**Calculated values: minimum direct gaps of crystals that contain iodine**

Below are 10 crystals that contain iodine with their minimum direct gaps. The values come from calculations with SCAN, run in VASP. The structures were relaxed with r2SCAN before these calculations. The mean atomic mass needs no calculation. The formula alone fixes it.

```
crystal,structure,mean atomic mass (u),minimum direct gap (eV)
Cs2LiLaI6,Fm-3m,117.31,3.574
Sr2I2O,Cmmm,89.01,3.319
NaIO4,I4_1/a,35.65,2.479
TlI,CsCl type,165.64,2.413
Cu3AgI4,P-43m,100.76,1.417
SnAs2H5CI3,Amm2,55.53,1.375
SnH5CI3N2,Amm2,45.37,0.944
CaZnIN,R3m,61.59,0.635
Ca4CI4,I4/mmm,75.55,0.376
K2SnI6,Fm-3m,106.48,0.246
```

- At 3.574 eV, the minimum direct gap of Cs2LiLaI6 is the largest here. The minimum direct gap of K2SnI6, 0.246 eV, is the smallest.
- The mean atomic mass and the minimum direct gap show no clear relation here.
- The 3 crystals that contain tin have a mean minimum direct gap of 0.855 eV. The rest average 2.030 eV.